Calculated values of net spin moment per atom, volume per atom and density of states near the Fermi level follow for 8 crystals that contain aluminium. Method: PBE. Program: Quantum ESPRESSO. Unlike the other columns, mean atomic mass follows from the formula alone.

```
crystal     structure  net moment per atom (μB)  volume per atom (Å³)  mean atomic mass (u)  DOS within 0.2 eV of the Fermi level (states/eV per atom)
MnAlPt2       Heusler                      1.06                14.862                118.02                                                       0.49
Mn2AlP2          Cmmm                      0.75                15.736                 39.76                                                       0.72
MnAlGe         P4/nmm                      0.67                14.945                 51.52                                                       0.51
AlCoNiPt         P4mm                      0.38                12.642                 84.92                                                       1.02
Mn2AlW        Heusler                      0.25                12.787                 80.17                                                       0.74
Al3CoNiIr        P4mm                      0.09                12.546                 65.13                                                       0.39
Y2AlCo2As        P4mm                      0.07                18.484                 66.26                                                       0.88
Al4CoRhIr2     P4/mmm                      0.06                13.216                 81.78                                                       0.25
```

There is no clear relation between the volume per atom and the density of states near the Fermi level in this table. AlCoNiPt has the highest density of states near the Fermi level in the table, at 1.02 states/eV per atom, and Al4CoRhIr2 the lowest, at 0.25 states/eV per atom.